Below are the band gap, ionisation energy and electron affinity of 7 films that contain germanium. All values were calculated with LDA using SIESTA. For the geometry, we relied on structures relaxed earlier with PBE.

| crystal | crystal structure | film | band gap (eV) | ionisation energy (eV) | electron affinity (eV) |
|---|---|---|---|---|---|
| Si2GeSn(11-20) | R3m | 6.2 Å, H-capped | 1.405 | 4.83 | 3.422 |
| CaGaGeH(11-20) | P3m1 | 6.2 Å | 0.379 | 4.17 | 3.789 |
| Si3Ge(010) | Imm2 | 19.3 Å, H-capped | 0.371 | 4.47 | 4.102 |
| GeSn(110) | zinc blende | 11.0 Å, H-capped | 0.245 | 4.50 | 4.255 |
| GeSe2(110) | I-42d | 12.8 Å | 1.378 | 6.20 | 4.824 |
| ZnGeO3(11-20) | R-3 | 7.6 Å | 1.663 | 7.50 | 5.836 |
| GeO2(001) | rutile | 4.4 Å | 0.312 | 7.10 | 6.789 |

The electron affinity ranges from 3.422 eV for Si2GeSn(11-20) up to 6.789 eV for GeO2(001). Where the ionisation energy is higher, the electron affinity is usually larger too. A case that breaks the pattern is Si2GeSn(11-20) next to Si3Ge(010). Its ionisation energy is higher, 4.83 eV compared with 4.47 eV, and still its electron affinity is smaller, 3.422 eV compared with 4.102 eV.